# Data for crystals of space group P-3m1: volume per atom and density

In the table below, 9 crystals of space group P-3m1 are listed together with their volume per atom and density, which were calculated with PBE using the unnamed code. The values of the mean atomic mass follow directly from the chemical formula and are not calculated results.

```
crystal  mean atomic mass (u)  volume per atom (Å³)  density (g/cm³)
Hg                        201                 32.73           10.178
Nb2Te5                    118                 29.32            6.665
Hf2SiO4                    64                 20.91            5.095
Cu3Sn2                     86                 19.68            7.225
Pd4Pt                     124                 17.36           11.872
Si2P3                      30                 16.11            3.074
Li3P2                      17                 15.76            1.744
CdSnO2                     66                 15.35            7.118
Ni2Cu                      60                 11.23            8.918
```

Crystals with a higher mean atomic mass mostly have a higher density as well. Nb2Te5 and Ni2Cu run against this tendency. Although Nb2Te5 has the higher mean atomic mass (118 u, compared with 60 u for Ni2Cu), its density of 6.665 g/cm³ is lower than the 8.918 g/cm³ of Ni2Cu. Nb2Te5 is the less dense of the two although its atoms are heavier. This is explained by the larger volume per atom of Nb2Te5, 29.32 Å³ against 11.23 Å³ for Ni2Cu. Since density is the mean atomic mass divided by the volume per atom, the larger volume outweighs the larger mass. Of the crystals listed, Pd4Pt has the highest density, at 11.872 g/cm³, and Li3P2 the lowest, at 1.744 g/cm³.